Calculated mean nearest-neighbour distance, density of states near the Fermi level and surface energy for films with (111) faces

For 11 films with (111) faces I calculated the mean nearest-neighbour distance, density of states near the Fermi level and surface energy with PBE, using Quantum ESPRESSO, and collected the results in the table below.

| crystal | crystal structure | film | mean nearest-neighbour distance (Å) | DOS within 0.2 eV of the Fermi level (states/eV per atom) | surface energy (J/m²) |
|---|---|---|---|---|---|
| Ru(111) | fcc | 4.4 Å | 2.5361 | 1.4 | 2.3 |
| W(111) | bcc | 10.1 Å | 2.6123 | 0.6 | 3.5 |
| Mo(111) | bcc | 6.4 Å | 2.6181 | 1.1 | 3.1 |
| NiPt3(111) | Cu3Au type | 6.7 Å | 2.6983 | 1.8 | 1.6 |
| ZrIr3(111) | Cu3Au type | 11.5 Å | 2.7626 | 1.0 | 2.4 |
| Au(111) | bcc | 16.2 Å | 2.7952 | 0.3 | 0.9 |
| VAg3(111) | Cu3Au type | 4.8 Å | 2.7981 | 1.1 | 0.9 |
| Ti3Sn(111) | Cu3Au type | 7.2 Å | 2.8561 | 1.7 | 1.5 |
| In2Au(111) | antifluorite | 7.7 Å | 2.8987 | 0.5 | 0.5 |
| Sn(111) | fcc | 8.4 Å | 3.2090 | 0.6 | 0.3 |
| La3Ga(111) | Cu3Au type | 11.4 Å | 3.2599 | 1.2 | 0.7 |

Looking down the columns, crystals with a larger mean nearest-neighbour distance usually show a lower surface energy. Compare Mo(111) with Ru(111). Although Mo(111) has the larger mean nearest-neighbour distance, 2.6181 Å against 2.5361 Å, its surface energy of 3.1 J/m² is higher than that of Ru(111), 2.3 J/m². The highest surface energy in the table belongs to W(111) (3.5 J/m²). The lowest belongs to Sn(111) (0.3 J/m²).